Calculated values of band gaps for crystals with the half-Heusler structure that contain antimony

We calculated the band gaps of 6 crystals with the half-Heusler structure that contain antimony with WC in Elk. The table reports the results. The calculations start from structures relaxed with another method, PBEsol. No calculation enters the mean atomic mass. It is derived from the formula of each crystal.

| crystal | band gap (eV) | mean atomic mass (u) |
|---|---|---|
| ZrCoSb | 1.1 | 91 |
| ScNiSb | 0.3 | 75 |
| LuNiSb | 0.2 | 118 |
| LuPdSb | 0.2 | 134 |
| ErNiSb | 0.0 | 116 |
| LuPtSb | 0.0 | 164 |

The mean atomic mass and the band gap broadly run in opposite directions. LuPdSb and ErNiSb form an exception. The mean atomic mass of LuPdSb (134 u) is higher than that of ErNiSb (116 u). Even so, the band gap of LuPdSb (0.2 eV) is larger than that of ErNiSb (0.0 eV).